Using VASP 6.6.1 with LAK, the minimum direct gap, ionisation energy and electron affinity were calculated for 16 films that contain arsenic, and the table below presents them side by side. The structures used here were not relaxed with the same method but had been relaxed beforehand with PBE.

```
crystal	crystal structure	film	minimum direct gap (eV)	ionisation energy (eV)	electron affinity (eV)
Al5B5As8P2(11-20)	–	9 Å, P at the surface	1.2	5.3	4.46
RbAsF6(11-20)	R-3	11.7 Å	5.9	10.0	4.10
Al3Ga2As5(11-20)	R3m	8.1 Å	2.0	5.5	3.92
In3AsP2(100)	I-4m2	8.5 Å	1.6	5.4	3.88
Mg2AsI(11-20)	R3m	8.8 Å	2.0	5.3	3.42
Al2SbAs(11-20)	R3m	10.6 Å	1.5	5.2	4.18
In5Sb3As2(100)	I-4m2	4.6 Å	1.2	5.0	3.81
Al2BiAs(11-20)	P3m1	12.8 Å	1.1	4.5	3.52
In3Sb2As(100)	I-4m2	9.2 Å	0.9	4.8	3.91
AlGaIn2As4(010)	Cm	8.4 Å	1.6	5.4	3.77
Ga2In3As5(100)	I-4m2	6.4 Å	1.1	5.1	4.40
Ga3SbAs2(11-20)	P3m1	8.4 Å	1.3	5.0	3.79
GaIn4Sb3As2(11-20)	R3m	9.0 Å	1.0	4.9	3.92
AlAs(110)	zinc blende	10.1 Å	1.8	5.7	4.27
Al4InAs2P3(11-20)	R3m	4.0 Å	2.6	6.1	3.53
B2SbAs(11-20)	P3m1	7.1 Å	1.4	5.1	4.13
```

No clear trend emerges when the minimum direct gap is set against the electron affinity for the crystals listed here.